**Computed effective electron mass, band gap, formation energy and effective hole mass of crystals that contain cadmium**

For 14 crystals that contain cadmium, the effective electron mass, band gap, formation energy and effective hole mass were calculated with PBE, using VASP, and are given in the following table.

```json
[
  {"crystal": "MgCdSe2O8 (C2/m)", "electron mass (mₑ)": 0.4, "band gap (eV)": 2.225, "formation energy (eV/atom)": -1.143, "hole mass (mₑ)": 1.868},
  {"crystal": "Zn3CdF8 (Pm-3m)", "electron mass (mₑ)": 0.4, "band gap (eV)": 2.991, "formation energy (eV/atom)": -2.143, "hole mass (mₑ)": 2.352},
  {"crystal": "CaZn6CdS8 (P-42m)", "electron mass (mₑ)": 0.2, "band gap (eV)": 1.869, "formation energy (eV/atom)": -0.879, "hole mass (mₑ)": 0.508},
  {"crystal": "MgZn4CdSe2S4 (C222)", "electron mass (mₑ)": 0.2, "band gap (eV)": 1.588, "formation energy (eV/atom)": -0.834, "hole mass (mₑ)": 0.359},
  {"crystal": "Cs2Cd2I3Cl3 (P-4m2)", "electron mass (mₑ)": 0.1, "band gap (eV)": 0.307, "formation energy (eV/atom)": -1.242, "hole mass (mₑ)": 0.619},
  {"crystal": "Mg3Zn4CdSe8 (Pm)", "electron mass (mₑ)": 0.1, "band gap (eV)": 1.413, "formation energy (eV/atom)": -0.886, "hole mass (mₑ)": 0.363},
  {"crystal": "Zn2CdSeS2 (P3m1)", "electron mass (mₑ)": 0.1, "band gap (eV)": 0.541, "formation energy (eV/atom)": -0.677, "hole mass (mₑ)": 0.344},
  {"crystal": "Mg2Zn3Cd2Se7 (R3m)", "electron mass (mₑ)": 0.1, "band gap (eV)": 0.849, "formation energy (eV/atom)": -0.820, "hole mass (mₑ)": 0.324},
  {"crystal": "ZnCd4HgS6 (Cm)", "electron mass (mₑ)": 0.1, "band gap (eV)": 0.788, "formation energy (eV/atom)": -0.565, "hole mass (mₑ)": 0.256},
  {"crystal": "MgZn2CdTe4 (Cm)", "electron mass (mₑ)": 0.1, "band gap (eV)": 1.095, "formation energy (eV/atom)": -0.555, "hole mass (mₑ)": 0.214},
  {"crystal": "MnCd2SeS2 (P3m1)", "electron mass (mₑ)": 0.1, "band gap (eV)": 0.356, "formation energy (eV/atom)": -0.566, "hole mass (mₑ)": 0.235},
  {"crystal": "BeCd2HgTe4 (Pm)", "electron mass (mₑ)": 0.1, "band gap (eV)": 0.563, "formation energy (eV/atom)": -0.322, "hole mass (mₑ)": 0.143},
  {"crystal": "Zn4Cd4Te7S (Cm)", "electron mass (mₑ)": 0.1, "band gap (eV)": 0.469, "formation energy (eV/atom)": -0.455, "hole mass (mₑ)": 0.155},
  {"crystal": "Cd4Te3S (P-4m2)", "electron mass (mₑ)": 0.1, "band gap (eV)": 0.507, "formation energy (eV/atom)": -0.478, "hole mass (mₑ)": 0.145}
]
```

The effective hole mass and the formation energy tend to move in opposite directions across the table. Of MgCdSe2O8 and Cs2Cd2I3Cl3, it is MgCdSe2O8 that has the larger effective hole mass (1.868 mₑ, against 0.619 mₑ for Cs2Cd2I3Cl3). Its formation energy, however, is higher: −1.143 eV/atom against −1.242 eV/atom.